This table holds calculated minimum direct gaps for 11 crystals that contain zirconium. The method is PBE, and the program is FLEUR MaX-R8.1. Structural relaxation used a different method, r2SCAN. Unlike the other columns, mean atomic mass is taken from the formula rather than calculated.

| crystal | minimum direct gap (eV) | mean atomic mass (u) |
|---|---|---|
| ZrTiO4 (P-4m2) | 2.4 | 33.8 |
| ZrSiC2 (P3m1) | 0.9 | 35.8 |
| ZrO2 (fluorite) | 3.8 | 41.1 |
| NaLaZr2O6 (Imm2) | 3.8 | 44.0 |
| Ba2ZrTiO6 (P4/mmm) | 2.4 | 51.0 |
| ZrHfO4 (P2_1/c) | 3.7 | 55.6 |
| ZrHfO4 (P4/nbm) | 3.9 | 55.6 |
| ZrHfO4 (P2_12_12) | 4.4 | 55.6 |
| ZrHf2O6 (P-3m1) | 3.7 | 60.5 |
| ZrSeO (half-Heusler) | 1.3 | 62.1 |
| ZrHf3O8 (Cmmm) | 3.5 | 62.9 |

Minimum direct gap ranges from 0.9 eV for ZrSiC2 to 4.4 eV for ZrHfO4 (P2_12_12). In this table, minimum direct gap and mean atomic mass show no clear relation. The 5 crystals that contain hafnium have a mean minimum direct gap of 3.8 eV. The others average 2.4 eV.